### Calculated effective electron mass and band gap of crystals of space group R-3 that contain oxygen

In this exercise we work with 10 crystals of space group R-3 that contain oxygen, whose effective electron mass and band gap were computed at the PBE level in GPAW. Before these calculations, all structures were relaxed with a different method, PBEsol. The mean atomic mass is not a calculated result: it follows directly from the formula. Band gaps calculated with PBE are usually smaller than measured ones. These calculations say nothing about whether each crystal can be made, and some are known only on paper.

```
crystal	electron mass (mₑ)	band gap (eV)	mean atomic mass (u)
VInO3	3.08	2.196	43
CaMgC2O6	2.12	5.131	18
AlCoO3	1.76	1.325	27
Na2MoSnO6	0.86	2.336	36
Li8PbO6	0.68	2.632	24
Li8GeO6	0.66	4.284	15
LiAsO3	0.54	3.711	26
Na2NbSbO6	0.49	2.716	36
ScGa3O6	0.32	3.389	35
CdSnO3	0.17	1.162	56
```

If the rows are compared pairwise, the one with the higher mean atomic mass usually has the smaller band gap. Compare Na2NbSbO6 with AlCoO3. With 36 u against 27 u, Na2NbSbO6 has the higher mean atomic mass, and still its band gap is larger: 2.716 eV against 1.325 eV.